A table of 18 crystals that contain selenium is given below, with the Debye temperature, shear modulus and volume per atom of each. These quantities were computed with MACE-MPA-0, and MACE was used for the calculations.

```
crystal        structure  elastic Debye temperature (K)  shear modulus (GPa)  volume per atom (Å³)
TiCdSeO2          P4/mmm                            390                   49                15.976
CaSeO4            P6_222                            399                   28                17.198
Al2Cu2SeS3            C2                            346                   29                19.627
Pd2TeSe3            P2_1                            207                   22                21.612
AgSe3              Im-3m                            242                   27                21.848
Mg2SeS             P-4m2                            302                   18                25.230
HfSn3Se4S4           R3m                            220                   20                25.924
Mg5ZnTeSe3S2          Pm                            261                   17                26.432
Ca2YInSe5         Cmc2_1                            215                   18                26.614
Sn3Se2S            P-3m1                            208                   20                26.819
Sn4Te2SeS5            Cm                            215                   19                27.110
MgCd2Se2S           P2_1                            206                   15                27.820
GeSe2              I-42d                            171                   11                28.803
MgZnCdTeSe2       Cmc2_1                            213                   18                29.005
CaMg3Se4              Cm                            212                   12                29.157
TaNbTl6Se8         P-43m                            107                    7                31.127
Cs2Y2Hg2Se3S3         Cm                            162                   12                31.649
NbAg3Te3Se          Ima2                            143                   11                33.135
```

In general, the volume per atom tends to be smaller where the shear modulus is higher. This is a tendency, not a strict rule. The trend does not hold everywhere. Compared with Mg2SeS, Sn3Se2S has a higher shear modulus (20 GPa against 18 GPa), but its volume per atom is larger (26.819 Å³ against 25.230 Å³).